**Crystals of space group I-43m: density and volume per atom**

Below are density and volume per atom of 8 crystals of space group I-43m. We calculated them with UPET at the PET-OMat-S level. Mean atomic masses were not calculated. They were taken from the formulas.

\begin{tabular}{lrrr}
\hline
crystal & density (g/cm³) & mean atomic mass (u) & volume per atom (Å³) \\
\hline
NbTl3Se4 & 6.50 & 128 & 32.7 \\
VTl3Se4 & 6.57 & 122 & 31.0 \\
Na3TaSe4 & 4.38 & 71 & 26.8 \\
Na3PSe4 & 3.43 & 52 & 25.1 \\
Na3SbS4 & 2.78 & 40 & 23.8 \\
Na3NbS4 & 2.57 & 36 & 23.4 \\
Si & 2.08 & 28 & 22.4 \\
Zn8Cu5 & 8.01 & 65 & 13.4 \\
\hline
\end{tabular}

Where the mean atomic mass is higher, the volume per atom is usually larger too. Zn8Cu5 and Na3SbS4 go against this tendency. Zn8Cu5 has the higher mean atomic mass (65 u against 40 u), but its volume per atom is smaller (13.4 Å³ against 23.8 Å³). Among the entries, 4 contain selenium. Their volume per atom averages 28.9 Å³, while the other crystals average 20.8 Å³.